The table below lists the volume per atom, lattice parameter c and density of 6 crystals of space group P-4m2 that contain arsenic, all calculated with SevenNet-0+D3(BJ) in SevenNet.

```
crystal  volume per atom (Å³)  c (Å)  density (g/cm³)
In2BiAs                  33.2   6.67            6.413
Al2BiAs                  26.7   6.28            5.245
AlInAs2                  25.5   5.92            4.750
GaAlAs2                  22.8   5.67            4.485
Al2SbAs                  25.6   5.97            4.064
Al2AsP                   21.5   5.58            3.090
```

Every crystal holds the same position whether the table is ordered by volume per atom or by lattice parameter c. Of all the entries, In2BiAs shows the largest lattice parameter c (6.67 Å) and Al2AsP the smallest (5.58 Å).